# Calculated band gaps for crystals that contain selenium

This table holds calculated band gaps for 9 crystals that contain selenium. The method was HSEsol, run in VASP. Before these calculations, each crystal structure had been relaxed with rVV10. Bear in mind that the mean atomic mass is not a computed value. The formula fixes it.

| crystal | structure | mean atomic mass (u) | band gap (eV) |
|---|---|---|---|
| PtSe2O5 | C2/c | 54.1 | 2.22 |
| W3MoSe8 | P-6m2 | 106.6 | 1.36 |
| WMoSe4 | P-6m2 | 99.3 | 1.35 |
| ZrSeS | P3m1 | 67.4 | 1.26 |
| W2Te3Se | P3m1 | 138.2 | 1.13 |
| Ge2Sn2TeSe2S | Pm | 87.5 | 0.87 |
| GeSnTeSe | Pm | 99.5 | 0.81 |
| VSe2 | CdI2 type | 69.6 | 0.00 |
| Sn4Te3Se4S | Pm | 100.5 | 0.00 |

- With 99.3 u and 100.5 u, WMoSe4 and Sn4Te3Se4S are nearly level in mean atomic mass. In band gap they differ clearly: 1.35 eV against 0.00 eV.
- Sorting by mean atomic mass does not sort by band gap. In this set they seem unrelated.
- The mean band gap is 0.56 eV for the 3 crystals that contain tin, and 1.22 eV for the rest.